# Table of bulk modulus, shear modulus and density for crystals of three elements

The table lists the bulk modulus, shear modulus and density of 7 crystals of three elements, calculated with PBEsol in the unnamed plane-wave code. The mean atomic mass is not a calculated result but follows directly from the chemical formula.

| crystal | bulk modulus (GPa) | shear modulus (GPa) | mean atomic mass (u) | density (g/cm³) |
|---|---|---|---|---|
| Mg3ZnO4 (Pmmm) | 164.5 | 107 | 25.3 | 4.4 |
| CsK3F4 (Pm-3m) | 29.7 | 15 | 40.8 | 3.2 |
| Zr2BC (P-3m1) | 199.7 | 113 | 51.3 | 6.3 |
| GaInN2 (P3m1) | 154.4 | 71 | 53.1 | 6.6 |
| ZrHfC2 (P4/mmm) | 242.8 | 179 | 73.4 | 9.8 |
| RbGaTe2 (P6_3/mmc) | 31.9 | 11 | 102.6 | 5.4 |
| GaIr3Ge2 (P6/mmm) | 200.3 | 84 | 131.9 | 13.0 |

For most pairs of crystals in the table, the one with the higher bulk modulus also has the higher density. Mg3ZnO4 and GaInN2 do not follow this trend. Mg3ZnO4 has the higher bulk modulus (164.5 GPa against 154.4 GPa), but its density is lower (4.4 g/cm³ against 6.6 g/cm³). The density ranges from 3.2 g/cm³ for CsK3F4 to 13.0 g/cm³ for GaIr3Ge2. A similar bulk modulus does not imply a similar density, as seen for Zr2BC (199.7 GPa, 6.3 g/cm³) and GaIr3Ge2 (200.3 GPa, 13.0 g/cm³).